The following table gives calculated values of density of states near the Fermi level and net spin moment per atom for 9 films with (111) faces. All calculations used PBE and were run in FLEUR MaX-R8.1. The geometries used here come from an earlier relaxation with PBEsol.

```
crystal,crystal structure,film,DOS within 0.2 eV of the Fermi level (states/eV per atom),net moment per atom (μB)
CoPd(111),–,"9 Å, Co at the surface",1.38,1.137
Fe2Ni3(111),–,"10 Å, Fe at the surface",1.34,1.373
Fe3Pt(111),Cu3Au type,6.4 Å,1.28,2.211
Fe3Ni(111),–,"8 Å, Fe at the surface",1.23,2.006
Ni3Au2(111),–,"10 Å, Au at the surface",1.19,0.374
Fe3Os3Ge2(111),–,"8 Å, Os at the surface",1.14,0.846
Fe3Ge(111),Cu3Au type,4.2 Å,1.06,1.705
FeCo3(111),Cu3Au type,6.0 Å,0.92,1.872
FeNi3(111),–,"8 Å, Ni at the surface",0.80,1.197
```

Knowing the density of states near the Fermi level of a crystal in this table says little about its net spin moment per atom. The net spin moment per atom ranges from 0.374 μB for Ni3Au2(111) to 2.211 μB for Fe3Pt(111).